Computed values of formation energy, density and volume per atom for crystals that contain nickel

The following values of formation energy, density and volume per atom were computed for 14 crystals that contain nickel. All calculations were performed with PBE in Quantum ESPRESSO 7.5.

| crystal | structure | formation energy (eV/atom) | density (g/cm³) | volume per atom (Å³) |
|---|---|---|---|---|
| MgNiO2 | Fd-3m | -1.6138 | 5.03 | 9.487 |
| Co2Ni2RuSi10 | Imm2 | -0.3973 | 5.08 | 13.456 |
| CoNi2RuSi8 | P4/mmm | -0.3812 | 5.08 | 13.674 |
| NbNiSi4 | F222 | -0.1137 | 5.25 | 13.906 |
| CaNi2Ge2 | I4/mmm | -0.5372 | 5.97 | 16.829 |
| TiNiGe | Pnma | -0.6739 | 7.07 | 14.022 |
| CoNi5Ir2Si8 | Pm | -0.5430 | 7.78 | 12.823 |
| Ni2B | I4/mcm | -0.2766 | 8.08 | 8.777 |
| NiCuSn2 | Pnnm | -0.1288 | 8.17 | 18.269 |
| FeNi | R-3m | -0.0063 | 8.40 | 11.325 |
| NiPdGe2 | P2_1/c | -0.3377 | 8.44 | 15.263 |
| Ti2TaNi3Ge3 | Amm2 | -0.5569 | 8.75 | 14.135 |
| Ni3Cu3Sn2 | Pmm2 | -0.0693 | 9.16 | 13.684 |
| Ni3Pd | Cu3Au type | 0.0301 | 9.68 | 12.109 |

At one end of the range lies NiCuSn2, whose volume per atom of 18.269 Å³ is the largest in the table. At the other end lies Ni2B, with 8.777 Å³. No clear relation between the density and the volume per atom can be seen in this table. The density is obtained as the mean atomic mass divided by the volume per atom. With the mass in u and the volume in Å³, the quotient is multiplied by 1.6605 to give g/cm³. Averaged over the 4 crystals that contain germanium, the volume per atom comes to 15.062 Å³, against 12.751 Å³ for the crystals that do not. The crystals MgNiO2 and Co2Ni2RuSi10 have nearly the same density (5.03 g/cm³ and 5.08 g/cm³), yet their values of volume per atom differ clearly: 9.487 Å³ against 13.456 Å³.

Since PBE usually gives slightly larger volumes than measured, the calculated densities are slightly too low.